This file holds formation energy and density for 14 crystals of four elements. The values come from PBE calculations run in VASP 6.6.1.

```
crystal      structure  formation energy (eV/atom)  density (g/cm³)
AlAgPtRu2         I4mm                     −0.0340            11.86
Al2SbAs2P         Imm2                     −0.1480             3.80
Ga5InSb5As          Cm                     −0.1613             5.30
Zn8Te3Se3S2       Pmm2                     −0.3462             5.70
LaSc2In2N5         R3m                     −0.8143             6.54
Mg2CdBiCl3      P4/mmm                     −0.9301             4.30
Ba2ScVN4          P4mm                     −1.0524             5.33
Zr2NbCN2         P-3m1                     −1.2515             7.30
NaYMn2O6         P-6m2                     −1.9753             4.65
HfTiPb2O6        Fm-3m                     −2.4400             9.21
TiTa2VO8          Imm2                     −2.7603             7.14
HfTi2VO8            Cm                     −2.9699             4.94
LaSc2GaO6           R3                     −3.0517             5.29
BaCaZr2O6         Cmcm                     −3.2846             5.32
```

AlAgPtRu2 has the highest density in the table, 11.86 g/cm³. Al2SbAs2P has the lowest density, 3.80 g/cm³. In this table, the density says little about the formation energy. Ga5InSb5As and BaCaZr2O6 are close in density, with 5.30 g/cm³ and 5.32 g/cm³. Still, their values of formation energy are far apart, −0.1613 eV/atom and −3.2846 eV/atom.